Below are 8 crystals with the hcp structure. Their density of states near the Fermi level, mean nearest-neighbour distance, lattice parameter c and Fermi velocity come from vdW-DF-cx calculations carried out in SIESTA.

```
crystal  DOS within 0.2 eV of the Fermi level (states/eV per atom)  mean nearest-neighbour distance (Å)  c (Å)  mean Fermi velocity (×10⁵ m/s)
Ti                                                             1.1                                 2.85   4.61                            2.75
Ru                                                             0.8                                 2.64   4.26                            6.49
Os                                                             0.6                                 2.68   4.33                            7.98
Tl                                                             0.4                                 3.43   5.53                           11.24
Cu                                                             0.3                                 2.53   4.14                           10.27
Au                                                             0.3                                 2.91   4.82                           13.20
Ag                                                             0.3                                 2.89   4.72                           13.37
Cd                                                             0.2                                 2.95   5.57                           13.04
```

The lattice parameter c and the mean nearest-neighbour distance tend to rise together: a larger lattice parameter c usually means a larger mean nearest-neighbour distance. Cd and Tl go against this tendency: Cd has the larger lattice parameter c (5.57 Å against 5.53 Å), yet its mean nearest-neighbour distance, 2.95 Å, is smaller than that of Tl, 3.43 Å. Cd has the largest lattice parameter c in the table, 5.57 Å, and Cu the smallest, 4.14 Å.